### Computed formation energy and lattice parameter a of crystals of space group P6_3mc that contain carbon

Calculated here with SevenNet-l3i5 in SevenNet 0.13.0: formation energy and lattice parameter a of 10 crystals of space group P6_3mc that contain carbon, one row per crystal. For reference, the mean atomic mass is read off the formula rather than calculated. Whether every crystal listed here can actually be made is not settled by calculations like these, and some are known only on paper.

| crystal | formation energy (eV/atom) | a (Å) | mean atomic mass (u) |
|---|---|---|---|
| RuWCN | 0.240 | 2.88 | 77.7 |
| SnC | 0.746 | 3.59 | 65.4 |
| WSiC2 | 0.222 | 3.07 | 59.0 |
| TaSiC2 | −0.015 | 3.23 | 58.3 |
| HfSiC2 | −0.044 | 3.37 | 57.6 |
| RuMoCN | 0.209 | 2.97 | 55.8 |
| CrRuCN | 0.149 | 2.91 | 44.8 |
| VRuCN | −0.150 | 2.91 | 44.5 |
| NbSiC2 | 0.048 | 3.23 | 36.3 |
| VSiC2 | 0.017 | 3.06 | 25.8 |

Knowing the mean atomic mass of a crystal here says little about its lattice parameter a. SnC has the largest lattice parameter a of the set, 3.59 Å, while the smallest lattice parameter a is that of RuWCN, 2.88 Å.